Results for point defects in crystals that contain nickel: change in volume per atom, maximum atomic spin moment and density of states near the Fermi level

The table lists the change in volume per atom, maximum atomic spin moment and density of states near the Fermi level of 7 point defects in crystals that contain nickel, calculated with r2SCAN+rVV10 in the unnamed code.

```
crystal  crystal structure                      defect  change in volume (%)  max. spin moment of an atom (μB)  DOS within 0.4 eV of the Fermi level (states/eV per atom)
NiPdGe              P4/nmm                      25% Fe                  1.35                             2.194                                                        0.3
InNi             CsCl type                      25% Co                  0.73                             1.517                                                        0.4
MnNi             CsCl type  Cu-doped, cell of 32 atoms                 -1.08                             3.804                                                        0.4
FeNi3           Cu3Au type  Ta-doped, cell of 32 atoms                  1.67                             3.298                                                        0.6
AlNi7                Fm-3m  Cd-doped, cell of 32 atoms                  1.69                             0.805                                                        1.0
Ni3Pt           Cu3Au type  Mn-doped, cell of 32 atoms                  0.74                             3.760                                                        1.1
Ni                     fcc  Cr-doped, cell of 27 atoms                  0.91                             2.542                                                        1.2
```

Sorting the crystals by change in volume per atom leaves the density of states near the Fermi level without any clear order, so the two appear unrelated in this set. Although Ta-doped FeNi3 and Cd-doped AlNi7 are nearly equal in change in volume per atom, 1.67 % against 1.69 %, they differ clearly in density of states near the Fermi level, 0.6 states/eV per atom against 1.0 states/eV per atom.